This section reports the minimum direct gap and density of 13 crystals of space group F-43m. The values were calculated with VASP, using r2SCAN.

| crystal | minimum direct gap (eV) | density (g/cm³) |
|---|---|---|
| KBH4 | 6.80 | 1.24 |
| Li6PBrO5 | 6.27 | 2.74 |
| BaSrZrSnO6 | 5.07 | 6.22 |
| SrCaHfPbO6 | 3.27 | 7.09 |
| KLaMgWO6 | 3.09 | 6.50 |
| SrLiZrNbO6 | 2.89 | 4.69 |
| Si7PbC8 | 1.86 | 4.64 |
| Si7GeC8 | 1.79 | 3.60 |
| Cd4SiSnO8 | 1.15 | 6.65 |
| TaAlAgIr | 1.09 | 13.30 |
| BaLaAgTeO6 | 0.79 | 6.92 |
| ReTeS | 0.76 | 8.82 |
| HfAlIrRu | 0.24 | 13.62 |

The densities range from 1.24 g/cm³ for KBH4 to 13.62 g/cm³ for HfAlIrRu. When the crystals are compared in pairs, the one with the larger minimum direct gap usually has the lower density.

This does not hold for SrCaHfPbO6 compared with Si7GeC8. With a larger minimum direct gap, 3.27 eV versus 1.79 eV, SrCaHfPbO6 nonetheless has a higher density, 7.09 g/cm³ versus 3.60 g/cm³. Similarly, the results for BaSrZrSnO6 and Si7PbC8 do not fit the tendency. With 5.07 eV and 1.86 eV, respectively, the minimum direct gap is larger for BaSrZrSnO6, but the density of BaSrZrSnO6, 6.22 g/cm³, is higher than that of Si7PbC8, 4.64 g/cm³.